# Computed mean nearest-neighbour distance, formation energy and density of crystals of space group P3m1 that contain oxygen

I calculated mean nearest-neighbour distance, formation energy and density for 14 crystals of space group P3m1 that contain oxygen with MACE-MPA-0+D3(BJ), using MACE 0.3.16. The results are collected in the table below.

\begin{tabular}{lrrr}
\hline
crystal & mean nearest-neighbour distance (Å) & formation energy (eV/atom) & density (g/cm³) \\
\hline
BaGeCO & 2.117 & -0.616 & 5.54 \\
Zn2CdO3 & 2.013 & -1.392 & 5.97 \\
MgHgO2 & 2.042 & -1.540 & 7.30 \\
MgZnCd2O4 & 2.051 & -1.633 & 5.53 \\
ZrHfSO & 2.407 & -1.900 & 8.97 \\
SiGe3O8 & 1.678 & -1.984 & 2.57 \\
Mg3ZnSiGeO8 & 1.814 & -2.520 & 4.00 \\
Si3GeO8 & 1.621 & -2.628 & 2.18 \\
Hf3SnO8 & 1.941 & -2.888 & 3.59 \\
ZrSi3O8 & 1.645 & -2.932 & 2.09 \\
TiSi3O8 & 1.630 & -2.947 & 1.91 \\
Ba3SrTaNbO9 & 2.187 & -3.133 & 6.41 \\
ScAlO3 & 1.889 & -3.342 & 3.55 \\
GdScO3 & 2.169 & -3.644 & 6.57 \\
\hline
\end{tabular}

Of all the crystals, ZrHfSO has the highest density, at 8.97 g/cm³, and TiSi3O8 has the lowest, at 1.91 g/cm³. In most cases I see a higher density go along with a larger mean nearest-neighbour distance. This does not hold for BaGeCO and MgHgO2. Although BaGeCO has the larger mean nearest-neighbour distance (2.117 Å against 2.042 Å), its density of 5.54 g/cm³ is lower than that of MgHgO2, 7.30 g/cm³. I separated the 5 crystals that contain silicon from the rest. Their mean density is 2.55 g/cm³, that of the rest 5.94 g/cm³.